Calculated values of defect formation energy and gap between filled and empty levels across selenium vacancies in crystals that contain sulfur

The table that follows reports the defect formation energy and gap between filled and empty levels of 11 selenium vacancies in crystals that contain sulfur, each calculated with r2SCAN+rVV10 in the unnamed code.

| crystal | crystal structure | defect | defect formation energy (eV) | gap between filled and empty levels (eV) |
|---|---|---|---|---|
| W4Se7S | Pm | Se vacancy (site 3 of 7), cell of 23 atoms | 3.227 | 0.495 |
| Mo2TeSeS2 | P3m1 | Se vacancy (site 2 of 2), cell of 35 atoms | 3.131 | 0.000 |
| PtSn2Se3S3 | Cm | Se vacancy (site 1 of 3), cell of 35 atoms | 1.931 | 0.644 |
| In4TeSeS2 | P3m1 | Se vacancy, cell of 31 atoms | 2.703 | 0.277 |
| Cd2SeS | P-4m2 | Se vacancy, cell of 31 atoms | 3.067 | 1.856 |
| W2Se3S | P3m1 | Se vacancy (site 2 of 3), cell of 23 atoms | 3.135 | 0.690 |
| Ge7SnSe7S | Pm | Se vacancy (site 4 of 7), cell of 31 atoms | 1.646 | 0.816 |
| Zr4Te3Se3S2 | P3m1 | Se vacancy (site 3 of 3), cell of 47 atoms | 2.626 | 0.000 |
| Ge4TeSe2S | Pm | Se vacancy (site 2 of 2), cell of 31 atoms | 2.575 | 0.438 |
| WMoSe2S2 | P3m1 | Se vacancy (site 3 of 4), cell of 35 atoms | 2.832 | 0.449 |
| Ge2Sn2Se3S | Pm | Se vacancy (site 3 of 6), cell of 31 atoms | 2.611 | 0.274 |

Of all the entries, the Se vacancy in W4Se7S reaches the highest defect formation energy, 3.227 eV, whereas the Se vacancy in Ge7SnSe7S shows the lowest, 1.646 eV. Sorting the crystals by gap between filled and empty levels brings no visible order to their defect formation energy. The 3 crystals that contain tin have a mean defect formation energy of 2.063 eV, while the others average 2.912 eV.

The defects studied carry no charge, and their energies are for atoms exchanged with the pure elements.